Below you will find net spin moment per atom, density of states near the Fermi level and degree of spin polarisation near the Fermi level of 8 crystals that contain iron. The numbers come from PBE calculations run in VASP. Mean atomic mass is listed for reference only. It comes from the formula, not from the calculations.

```
crystal           net moment per atom (μB)  mean atomic mass (u)  DOS within 0.2 eV of the Fermi level (states/eV per atom)  degree of spin polarisation (%)
ZnFeSn8 (C222)                        0.08                 107.1                                                       0.53                             14.6
FePtB (Fmmm)                          0.84                  87.2                                                       0.61                             36.7
FeMoAs2 (Pmn2_1)                      0.51                  75.4                                                       0.59                             57.1
VFeNiGe (F-43m)                       0.29                  59.5                                                       1.07                             44.0
Fe3Ni4 (C2/m)                         1.48                  57.5                                                       0.97                             66.2
Fe2CoNi (Imm2)                        1.81                  57.3                                                       1.00                             57.6
FeO (P4_2/mmc)                        1.05                  35.9                                                       0.90                             65.9
Fe2CoNiB4 (Pm)                        0.17                  34.1                                                       0.49                             55.8
```

The largest net spin moment per atom in the table belongs to Fe2CoNi, at 1.81 μB, and the smallest to ZnFeSn8, at 0.08 μB. Sorting by degree of spin polarisation near the Fermi level mostly sorts by net spin moment per atom as well: crystals with a higher degree of spin polarisation near the Fermi level generally show a larger net spin moment per atom. Compare Fe2CoNiB4 with FePtB: Fe2CoNiB4 has the higher degree of spin polarisation near the Fermi level, 55.8 % against 36.7 %, and still its net spin moment per atom is smaller, 0.17 μB against 0.84 μB.